For 13 crystals that contain calcium, the effective hole mass and band gap were calculated with revPBE in FLEUR. The results are listed in the table below. The crystal structures were relaxed beforehand with PBEsol. Unlike the calculated properties, the mean atomic mass requires nothing beyond the formula.

```
crystal       structure  hole mass (mₑ)  mean atomic mass (u)  band gap (eV)
CaLuScTe2Se2       P2/m            0.27                    96           0.56
CaZn2As2          P-3m1            0.16                    64           0.58
CaScBiTe2Se2       P2/m            0.40                   101           0.62
CaBe2P2           P-3m1            0.27                    24           0.75
CaZn2N2           P-3m1            0.30                    40           0.87
CaCd2P2           P-3m1            0.20                    65           1.06
Ca4As2O          I4/mmm            0.35                    47           1.21
Ca4P2O           I4/mmm            0.55                    34           1.28
Ca4AsPO            I4mm            0.40                    40           1.28
Ca4Te3S           Pm-3m            0.34                    72           1.66
Ca2TeS           P4/mmm            0.35                    60           1.76
Ca4TeS3           Pm-3m            0.41                    48           2.07
CaS           rock salt            0.50                    36           2.39
```

The effective hole mass is largest for Ca4P2O (0.55 mₑ) and smallest for CaZn2As2 (0.16 mₑ). As a rule, a larger band gap goes with a larger effective hole mass, though not in every case. The tendency does not hold for Ca4Te3S and CaScBiTe2Se2. The band gap of Ca4Te3S, 1.66 eV, is larger than that of CaScBiTe2Se2, 0.62 eV, but its effective hole mass, 0.34 mₑ, is smaller than the 0.40 mₑ of CaScBiTe2Se2. Of the crystals in the table, 3 contain oxygen. Their mean effective hole mass is 0.43 mₑ, against 0.32 mₑ for the remaining crystals.

With revPBE, calculated band gaps usually come out smaller than measured values. Such calculations leave open whether all these crystals can be made. Several of them exist only on paper.